For 12 crystals of space group P3m1, I calculated the density of states near the Fermi level and Fermi velocity with WC in Elk 10.4.9. The results are in the table below. Before these calculations, the structures were relaxed with PBEsol. The mean atomic mass follows from the formula alone and was not calculated.

| crystal | DOS within 0.2 eV of the Fermi level (states/eV per atom) | mean Fermi velocity (×10⁵ m/s) | mean atomic mass (u) |
|---|---|---|---|
| NbSiC2 | 0.59 | 3.02 | 36 |
| B2SbN | 0.24 | 4.41 | 39 |
| BSbN2 | 0.23 | 4.48 | 40 |
| TiNbCN | 0.45 | 3.28 | 42 |
| NbVC | 0.59 | 2.40 | 52 |
| TiMoN | 0.40 | 4.94 | 53 |
| NbMoCN | 0.29 | 3.42 | 54 |
| TaSiC2 | 0.49 | 3.31 | 58 |
| NbMoN | 0.62 | 5.47 | 68 |
| NiTeSe | 0.48 | 5.50 | 88 |
| TaMoN | 0.61 | 5.62 | 97 |
| TaNbSi | 0.49 | 5.18 | 101 |

There is a general tendency for the mean atomic mass to be higher where the Fermi velocity is higher. This does not hold for B2SbN and NbVC. The Fermi velocity of B2SbN is higher, at 4.41 ×10⁵ m/s against 2.40 ×10⁵ m/s, but its mean atomic mass is lower, at 39 u against 52 u. Likewise, BSbN2 has a higher Fermi velocity than TaSiC2, at 4.48 ×10⁵ m/s against 3.31 ×10⁵ m/s, but a lower mean atomic mass, at 40 u against 58 u. At 5.62 ×10⁵ m/s, the Fermi velocity of TaMoN is the highest in the table. That of NbVC, at 2.40 ×10⁵ m/s, is the lowest.